Using the unnamed code with r2SCAN, the basal-plane Drude plasma energy and mean nearest-neighbour distance were calculated for 13 crystals of space group I-4m2. The table below shows what came out. The mean atomic mass in the table comes from the formula of each crystal, not from the calculations.

| crystal | basal-plane Drude plasma energy (eV) | mean nearest-neighbour distance (Å) | mean atomic mass (u) |
|---|---|---|---|
| SrCuAgGe2 | 5.1 | 2.70 | 80.86 |
| BaMgSi3 | 4.4 | 2.81 | 49.18 |
| BaMgAl3 | 4.3 | 2.91 | 48.52 |
| CuAg2Sn | 6.9 | 2.87 | 99.50 |
| SrCuPdGe2 | 5.2 | 2.67 | 80.57 |
| BaMgGa3 | 4.4 | 2.84 | 74.16 |
| SrZnCuGe2 | 5.0 | 2.68 | 72.36 |
| NbVC | 3.6 | 2.03 | 51.95 |
| InNiAu2 | 5.7 | 2.84 | 141.86 |
| InAu2Pd | 7.0 | 2.90 | 153.79 |
| TiMoC | 3.1 | 2.04 | 51.94 |
| AlCu2Pt | 6.3 | 2.63 | 87.29 |
| NbAl2Ru | 2.9 | 2.76 | 61.98 |

As a rule, crystals with a higher basal-plane Drude plasma energy also have a higher mean atomic mass, though the rule does not hold in every case. One exception is given by BaMgSi3 and NbAl2Ru, with values of basal-plane Drude plasma energy of 4.4 eV and 2.9 eV and values of mean atomic mass of 49.18 u and 61.98 u. Here the crystal with the higher basal-plane Drude plasma energy, BaMgSi3, has the lower mean atomic mass. A second exception appears when we compare BaMgAl3 with TiMoC. The basal-plane Drude plasma energy of BaMgAl3 is 4.3 eV, against 3.1 eV for TiMoC, yet its mean atomic mass of 48.52 u is lower than the 51.94 u of TiMoC. If we pick out the 5 crystals that contain copper, their mean basal-plane Drude plasma energy comes to 5.7 eV. The others have a mean basal-plane Drude plasma energy of 4.4 eV.